**Calculated band gap and effective hole mass for crystals of three elements**

Here are 9 crystals of three elements with their band gap and effective hole mass. Every value comes from an LDA calculation in CP2K 2026.2. Structure relaxation was done first, with r2SCAN, and the values here build on those structures.

| crystal | band gap (eV) | hole mass (mₑ) |
|---|---|---|
| Sc5AlN6 (R32) | 0.546 | 0.4 |
| Mg2Sb2O7 (C2/m) | 2.137 | 3.1 |
| Si4Ge5Sn (Cm) | 0.306 | 0.1 |
| Mg4Cd3O7 (Imm2) | 1.051 | 1.3 |
| Sc5GaN6 (P-6m2) | 0.907 | 0.3 |
| ZrTiO4 (Pmmm) | 1.773 | 2.2 |
| ScInO3 (R-3) | 3.110 | 1.8 |
| Al6Sb5P (Pmm2) | 0.636 | 0.3 |
| Sc2AlN3 (Immm) | 0.345 | 0.4 |

As the effective hole mass goes up, the band gap mostly goes up with it. Take Sc5AlN6 and Sc5GaN6: the effective hole mass is larger for Sc5AlN6 (0.4 mₑ against 0.3 mₑ), but the band gap is smaller (0.546 eV against 0.907 eV). Sc2AlN3 and Al6Sb5P likewise go against the tendency. Although Sc2AlN3 has a larger effective hole mass than Al6Sb5P (0.4 mₑ and 0.3 mₑ), the band gap of Sc2AlN3 is smaller (0.345 eV and 0.636 eV). The mean band gap is 2.018 eV for the 4 crystals that contain oxygen and 0.548 eV for all the others.